Values of electron affinity, surface energy and minimum direct gap are given for 9 films with (110) faces. They were obtained from PBEsol calculations run in VASP.

```
crystal         crystal structure    film  electron affinity (eV)  surface energy (J/m²)  minimum direct gap (eV)
Li2ClF(110)                P4/mmm   7.1 Å                     1.2                  −0.05                    6.205
MgF2(110)                  rutile   9.8 Å                     2.9                   0.69                    5.847
CsCl(110)               rock salt   4.9 Å                     1.2                   0.17                    4.541
Cs2RbI3(110)               I4/mmm   7.5 Å                     1.5                   0.07                    3.962
SrCaOsH6(110)               F-43m   5.2 Å                     1.7                   0.70                    2.214
ZnSe(110)             zinc blende  12.0 Å                     4.0                   0.41                    1.708
BaTe(110)               rock salt  14.8 Å                     2.7                   0.56                    1.348
ReMoTe2S2(110)               Imm2  10.0 Å                     4.5                   0.59                    0.319
PbSnS2(110)                P4/mmm   8.8 Å                     3.6                   0.32                    0.240
```

Crystals with a larger minimum direct gap tend to have a smaller electron affinity. The trend does not hold for MgF2(110) relative to Cs2RbI3(110): minimum direct gap 5.847 eV against 3.962 eV, electron affinity 2.9 eV against 1.5 eV. The crystal with the larger minimum direct gap thus has the larger electron affinity.